## Elastic constant C12 and density of crystals that contain barium

For 17 crystals that contain barium we calculated the elastic constant C12 and density with PBEsol, using VASP 6.6.1, and the results are collected in the following table.

```
crystal,structure,C12 (GPa),density (g/cm³)
BaZn,R-3m,13.3,5.3
BaAl2Te4,I422,16.3,4.9
Ba4As2O,I4/mmm,18.0,5.2
BaCaLi2As2,P-3m1,18.8,4.1
BaGaSiH,P3m1,26.0,4.9
BaPd2Bi2,P4/mmm,27.6,9.6
BaCu2O2,I4_1/amd,39.1,6.0
Ba2SnO4,I4/mmm,53.2,6.6
Ba2NbO4,I4/mmm,62.5,6.5
BaFe2P2,I4/mmm,68.7,6.0
Ba2TiO4,I4/mmm,78.2,6.0
Ba3ZrPb2O9,P-3m1,80.8,7.7
BaCaHf2O6,Fm-3m,81.1,7.5
Ba2TaSnO6,P4/mmm,84.1,7.7
BaGeO3,cubic perovskite,107.3,7.1
BaTi2SnO6,Fm-3m,120.0,6.1
BaTaPO2,P4/mmm,136.2,7.5
```

BaTaPO2 has the highest elastic constant C12 here, 136.2 GPa, while BaZn has the lowest elastic constant C12, 13.3 GPa. Crystals with a higher density mostly have a higher elastic constant C12 as well. Not every pair fits. BaPd2Bi2 has a density of 9.6 g/cm³ and BaTi2SnO6 one of 6.1 g/cm³, so the density of BaPd2Bi2 is higher, but the elastic constant C12 of BaPd2Bi2 is lower: 27.6 GPa, compared with 120.0 GPa for BaTi2SnO6.